Films that contain nitrogen: density of states near the Fermi level and work function

Calculations with r2SCAN+SOC in the unnamed code give the density of states near the Fermi level and work function of 10 films that contain nitrogen, collected in the table below. Structural relaxation was done beforehand, with r2SCAN.

| crystal | crystal structure | film | DOS within 0.2 eV of the Fermi level (states/eV per atom) | work function (eV) |
|---|---|---|---|---|
| TiNb2N3(010) | Cmcm | 7.6 Å | 0.442 | 3.8 |
| TaMoN(101) | P4/nmm | 8.6 Å | 0.490 | 4.6 |
| Y4HfN5(110) | I4/m | 21.3 Å | 0.204 | 1.8 |
| NbWCN(11-20) | P3m1 | 5.8 Å | 0.568 | 4.4 |
| Ta2N(11-20) | P-31m | 7.9 Å | 0.531 | 3.9 |
| VWN2(100) | Imm2 | 5.6 Å | 0.645 | 4.6 |
| NbN(11-20) | WC type | 8.8 Å | 0.537 | 4.1 |
| ZrHfTiN3(010) | Imm2 | 4.4 Å | 0.510 | 2.6 |
| YZrN2(11-20) | R-3m | 13.2 Å | 0.340 | 2.3 |
| Zr3NbC2N2(11-20) | R-3m | 8.1 Å | 0.366 | 2.9 |

- By and large, the higher the density of states near the Fermi level, the larger the work function.
- The tendency has exceptions, among them NbN(11-20) and TaMoN(101). Although the density of states near the Fermi level of NbN(11-20) is higher, at 0.537 states/eV per atom against 0.490 states/eV per atom, its work function is smaller: 4.1 eV against 4.6 eV.
- Looking at density of states near the Fermi level alone, VWN2(100) leads with 0.645 states/eV per atom, and Y4HfN5(110) trails with 0.204 states/eV per atom.